For 9 films with (010) faces that contain phosphorus, the mean nearest-neighbour distance and surface energy were calculated with MACE-MPA-0 in MACE and collected in the table below.

| crystal | crystal structure | film | mean nearest-neighbour distance (Å) | surface energy (J/m²) |
|---|---|---|---|---|
| MoAsP(010) | Cmc2_1 | 11.5 Å | 2.3596 | 0.8 |
| MoP2(010) | Cmc2_1 | 11.2 Å | 2.2633 | 1.3 |
| AlIn4As2P3(010) | Cm | 4.2 Å | 2.4635 | 0.5 |
| Ga2In2BiP3(010) | Cm | 6.1 Å | 2.4738 | 0.4 |
| GaIn2Sb2P(010) | Imm2 | 20.0 Å | 2.6020 | 0.4 |
| VMnP2(010) | Pmn2_1 | 10.6 Å | 2.3268 | 2.1 |
| Ga3As2P(010) | Imm2 | 11.8 Å | 2.4036 | 0.6 |
| AlB3P2N2(010) | Cm | 6.1 Å | 1.6606 | 0.6 |
| Al2Ga2AsP3(010) | Cm | 9.8 Å | 2.3572 | 0.7 |

In most pairs of crystals, the one with the higher surface energy had the smaller mean nearest-neighbour distance. Not every pair followed it. MoAsP(010) had a higher surface energy than AlB3P2N2(010) (0.8 J/m² against 0.6 J/m²), but a mean nearest-neighbour distance of 2.3596 Å, which was larger than the 1.6606 Å of AlB3P2N2(010).